# Fermi velocity, elastic constant C13 and minimum optical phonon frequency of crystals of space group P6/mmm

The Fermi velocity, elastic constant C13 and minimum optical phonon frequency below are computed values. We got them with PBEsol in the unnamed code, for 6 crystals of space group P6/mmm.

| crystal | mean Fermi velocity (×10⁵ m/s) | C13 (GPa) | min. optical phonon at Γ (cm⁻¹) |
|---|---|---|---|
| VB2 | 5.0 | 135 | 487.6 |
| NbB2 | 8.3 | 196 | 435.2 |
| ThNi2 | 2.9 | 99 | 96.6 |
| Cu2Mo | 2.9 | 123 | 82.0 |
| LaAg2 | 4.1 | 50 | 75.5 |
| Al2Mo | 4.0 | 80 | -54.1 |

- The minimum optical phonon frequency runs from -54.1 cm⁻¹ for Al2Mo up to 487.6 cm⁻¹ for VB2.
- Put the elastic constant C13 next to the minimum optical phonon frequency. Mostly, when one goes up, so does the other.
- The trend isn't perfect. Compare NbB2 with VB2. Elastic constant C13: 196 GPa and 135 GPa. Minimum optical phonon frequency: 435.2 cm⁻¹ and 487.6 cm⁻¹. So NbB2 has the higher elastic constant C13, but its minimum optical phonon frequency is lower.

The table lists phonon frequencies. A negative number in it is really an imaginary frequency. And an imaginary frequency means the structure isn't stable in this form.